## Oxygen interstitials and their calculated maximum shift of a host atom and maximum gap near the Fermi level

The entries in the table are the maximum shift of a host atom and maximum gap near the Fermi level of 11 oxygen interstitials, computed with PBE+D3(BJ) in the unnamed plane-wave code.

```
crystal    crystal structure                                                                      defect  max. shift of a host atom (Å)  max. gap near the Fermi level (eV)
MoS2                P6_3/mmc                                            O interstitial, cell of 25 atoms                          0.749                                 0.7
Ga3InS4                 P3m1                                            O interstitial, cell of 33 atoms                          0.473                                 1.3
WMoO4                  P-6m2                                            O interstitial, cell of 25 atoms                          0.671                                 0.6
GaIn3Se4                P3m1                                            O interstitial, cell of 33 atoms                          0.422                                 0.5
Sb2Se3                  Pnma                                            O interstitial, cell of 41 atoms                          0.686                                 0.8
Bi2SO5                  Aem2                                            O interstitial, cell of 33 atoms                          0.446                                 2.0
Bi2SeO5                 Aem2                                            O interstitial, cell of 33 atoms                          0.499                                 2.9
Te6Br2O11               Cmcm                                            O interstitial, cell of 39 atoms                          0.156                                 1.1
WMoSeS3                 P3m1                                            O interstitial, cell of 25 atoms                          0.748                                 0.6
InSe                P6_3/mmc  O interstitial, −4.5% biaxial strain in the (0001) plane, cell of 33 atoms                          0.861                                 0.9
CdBr2                   R-3m                                            O interstitial, cell of 37 atoms                          0.787                                 2.3
```

The maximum gap near the Fermi level does not follow the maximum shift of a host atom in any recognisable way here. Of the crystals listed, the O interstitial in Bi2SeO5 has the largest maximum gap near the Fermi level, 2.9 eV, and the O interstitial in GaIn3Se4 the smallest, 0.5 eV. Taking the 3 crystals that contain molybdenum as one group and the rest as another, the mean maximum gap near the Fermi level comes to 0.6 eV and 1.5 eV.